**Crystals of space group F-43m that contain silicon: calculated band gaps**

Calculations with r2SCAN in VASP 6.6.1 yielded the band gaps of 10 crystals of space group F-43m that contain silicon, which are listed below. All structures used here were relaxed beforehand with PBEsol. Unlike the other columns, the mean atomic mass is determined by the formula alone and is not a result of the calculations.

| crystal | mean atomic mass (u) | band gap (eV) |
|---|---|---|
| Si5GeN8 | 23.22 | 4.09 |
| TiSiO4 | 23.32 | 4.60 |
| Mg4SiSnO8 | 26.57 | 3.89 |
| ZrSiO4 | 30.55 | 5.45 |
| SnSiO4 | 35.13 | 3.70 |
| Si8Ge7C | 46.57 | 0.00 |
| Cd4SiSnO8 | 51.74 | 1.16 |
| MnFeRhSi | 60.44 | 0.00 |
| MnCoRuSi | 60.76 | 0.00 |
| FeCoRuSi | 60.98 | 0.00 |

For most of the crystals, a larger band gap goes together with a lower mean atomic mass. Not all crystals follow this pattern. The band gap is larger for ZrSiO4 (5.45 eV) than for Si5GeN8 (4.09 eV), whereas the mean atomic mass of ZrSiO4 (30.55 u) is higher than that of Si5GeN8 (23.22 u). For the 5 crystals that contain oxygen, the mean band gap amounts to 3.76 eV. The remaining crystals average 0.82 eV.